LDA calculations in GPAW 26.7.0 supplied the minimum direct gap and formation energy of the 8 crystals of two elements in the following table. The column of mean atomic mass derives from the formula alone, not from the calculations.

```
crystal    structure  minimum direct gap (eV)  formation energy (eV/atom)  mean atomic mass (u)
CuI         wurtzite                     1.24                     -0.3780                 95.22
La2S3           Pnma                     0.73                     -2.3531                 74.80
BeO         wurtzite                     7.74                     -3.0490                 12.51
MgO            Pm-3n                     2.87                     -2.8239                 20.15
Si3H           P-3m1                     1.28                      0.0146                 21.32
ZnTe     zinc blende                     1.34                     -0.4013                 96.49
Sn3N4           P31c                     0.44                      0.0282                 58.88
Ta2O5           Pmmn                     2.69                     -3.1748                 63.13
```

On the whole, the minimum direct gap is smaller where the formation energy is higher. An exception is Si3H: its formation energy is higher than that of La2S3 (0.0146 eV/atom against -2.3531 eV/atom), yet its minimum direct gap is larger (1.28 eV against 0.73 eV).

The formation energy ranges from -3.1748 eV/atom for Ta2O5 to 0.0282 eV/atom for Sn3N4. The 3 crystals that contain oxygen have a mean formation energy of -3.0159 eV/atom, the remainder one of -0.6179 eV/atom.